# Crystals of space group Fm-3m compared by mean nearest-neighbour distance and formation energy

Calculations with LDA in GPAW gave the mean nearest-neighbour distance and formation energy of the 7 crystals of space group Fm-3m in this table.

```
crystal     mean nearest-neighbour distance (Å)  formation energy (eV/atom)
NiW3                                      2.642                        0.25
Ga3Te                                     2.998                        0.11
K2TeCl6                                   2.715                       −1.46
Cs2CdHgCl6                                2.772                       −1.55
ZrTiGe2O6                                 2.090                       −2.33
Sr2TiMnO6                                 2.035                       −3.09
Sr2TaAlO6                                 2.065                       −3.48
```

Ga3Te has the largest mean nearest-neighbour distance in the table, 2.998 Å. Sr2TiMnO6 has the smallest mean nearest-neighbour distance, 2.035 Å. As a tendency, the formation energy is higher where the mean nearest-neighbour distance is larger. Compare Cs2CdHgCl6 and NiW3: Cs2CdHgCl6 has the larger mean nearest-neighbour distance (2.772 Å, 2.642 Å), but the lower formation energy (−1.55 eV/atom, 0.25 eV/atom).